# Crystals that contain titanium: calculated volume per atom, density and formation energy

We calculated the volume per atom, density and formation energy of 9 crystals that contain titanium with PBE as implemented in Quantum ESPRESSO 7.5, and the table that follows reports the values obtained. Unlike the other columns, the mean atomic mass was not calculated but derived from the formula of each crystal.

| crystal | structure | volume per atom (Å³) | density (g/cm³) | formation energy (eV/atom) | mean atomic mass (u) |
|---|---|---|---|---|---|
| MgTiAl2N4 | P-6m2 | 11.1 | 3.41 | -1.073 | 23 |
| TiGeO4 | Cmmm | 10.3 | 4.98 | -2.307 | 31 |
| TiNbO4 | P-4m2 | 10.6 | 5.36 | -2.650 | 34 |
| ZrTi2Nb2N5 | R3m | 10.6 | 6.96 | -1.429 | 44 |
| BaTiO3 | Amm2 | 13.5 | 5.74 | -3.101 | 47 |
| Ba2ZrTiO6 | P4mm | 14.2 | 5.98 | -3.176 | 51 |
| Ti3NiPd2Ge3 | Amm2 | 15.3 | 7.66 | -0.669 | 70 |
| Zr2TiSe6 | P-3m1 | 21.7 | 5.99 | -0.944 | 78 |
| TiNbRu2 | Pmma | 15.3 | 9.31 | -0.479 | 86 |

At the upper end of the volume per atom values stands Zr2TiSe6 with 21.7 Å³, and at the lower end stands TiGeO4 with 10.3 Å³. On the whole, the volume per atom is larger where the mean atomic mass is higher, even if not every pair of crystals follows this pattern. An exception to the trend appears when TiNbO4 is compared with MgTiAl2N4. The mean atomic mass of TiNbO4, 34 u, is higher than that of MgTiAl2N4, 23 u, and still its volume per atom is smaller, 10.6 Å³ against 11.1 Å³.